# Crystals that contain oxygen: computed band gap and formation energy

The table lists the band gap and formation energy of 13 crystals that contain oxygen, which we calculate with PBEsol in ABINIT 10.8.3. The mean atomic mass does not come from the calculations. It follows from the formula.

<table>
<tr><th>crystal</th><th>mean atomic mass (u)</th><th>band gap (eV)</th><th>formation energy (eV/atom)</th></tr>
<tr><td>Ti3NbO8 (Cmmm)</td><td>30</td><td>0.00</td><td>−3.011</td></tr>
<tr><td>NbMo3O8 (Cmmm)</td><td>42</td><td>0.00</td><td>−2.155</td></tr>
<tr><td>LiMoO2 (R-3m)</td><td>34</td><td>0.00</td><td>−1.950</td></tr>
<tr><td>TiAl3O6 (R3)</td><td>22</td><td>0.00</td><td>−2.995</td></tr>
<tr><td>Ba3HfPb2O9 (P4/mmm)</td><td>77</td><td>0.00</td><td>−2.286</td></tr>
<tr><td>TaSbO5 (Pmma)</td><td>55</td><td>0.18</td><td>−2.044</td></tr>
<tr><td>GeSn3O8 (Pmmm)</td><td>46</td><td>0.70</td><td>−1.657</td></tr>
<tr><td>Li3AlGa2O6 (Cm)</td><td>24</td><td>1.20</td><td>−2.091</td></tr>
<tr><td>K3NaCr2O8 (P-3m1)</td><td>27</td><td>3.03</td><td>−2.053</td></tr>
<tr><td>CaHfSnPbO6 (F-43m)</td><td>64</td><td>3.30</td><td>−2.370</td></tr>
<tr><td>LaYO3 (P3m1)</td><td>55</td><td>4.00</td><td>−3.521</td></tr>
<tr><td>LuYAl2O6 (R3)</td><td>41</td><td>4.13</td><td>−3.201</td></tr>
<tr><td>NaH2ClO (Cmcm)</td><td>15</td><td>5.11</td><td>−1.401</td></tr>
</table>

Comparing the band gap with the mean atomic mass, we see no consistent pattern.